Table of band gap and mean nearest-neighbour distance for sheets that contain chlorine

We calculate the band gap and mean nearest-neighbour distance of 6 sheets that contain chlorine with PBE+D3, using VASP 6.6.1, and collect the results in the table below.

```
crystal             form  band gap (eV)  mean nearest-neighbour distance (Å)
As2I3Br2Cl  single layer            2.4                                 2.68
Cu2Te4BrCl  single layer            0.9                                 2.46
Bi2I3Br2Cl  single layer            2.7                                 2.91
Sb2I3Br2Cl  single layer            2.3                                 2.85
BiTeCl          4 layers            0.0                                 2.98
CuTe2Cl     single layer            0.8                                 2.44
```

This set of crystals shows no clear link between mean nearest-neighbour distance and band gap. Bi2I3Br2Cl has the largest band gap in the table, 2.7 eV, and BiTeCl has the smallest, 0.0 eV.